The table lists Young's modulus, elastic constant C12 and elastic constant C33 for 11 crystals of three elements, calculated at the MACE-MPA-0 level with MACE. The mean atomic mass requires no calculation beyond the formula.

```
crystal,structure,Young's modulus (GPa),mean atomic mass (u),C12 (GPa),C33 (GPa)
Ta2MoN3,P3,188.16,83.31,272.1,307
NbCo2Cu,P4/mmm,166.48,68.58,243.2,322
TiMo3N4,P-6m2,458.59,48.97,241.4,743
TaV3C4,P-6m2,152.53,47.73,232.1,567
Y2AgO4,I4/mmm,116.70,49.95,147.6,229
Co2RhRu,P4/mmm,316.01,80.46,110.5,320
Fe6NiPt,P4/mmm,173.10,73.61,83.5,226
Co3NiCu4,P4/mmm,176.88,61.21,78.0,197
MgMnSe2,R3m,39.85,59.30,36.5,67
LiSbTe2,R-3m,42.62,95.97,17.0,42
CsRbI2,R-3m,12.98,118.04,6.6,14
```

The elastic constant C12 is highest for Ta2MoN3, at 272.1 GPa, and lowest for CsRbI2, at 6.6 GPa. A higher elastic constant C33 tends to go with a higher elastic constant C12. Compared with Ta2MoN3, TaV3C4 has a higher elastic constant C33, 567 GPa against 307 GPa, but a lower elastic constant C12, 232.1 GPa against 272.1 GPa. For NbCo2Cu and Co2RhRu, the elastic constants C33 are close (322 GPa, 320 GPa), the elastic constants C12 distinctly apart (243.2 GPa, 110.5 GPa).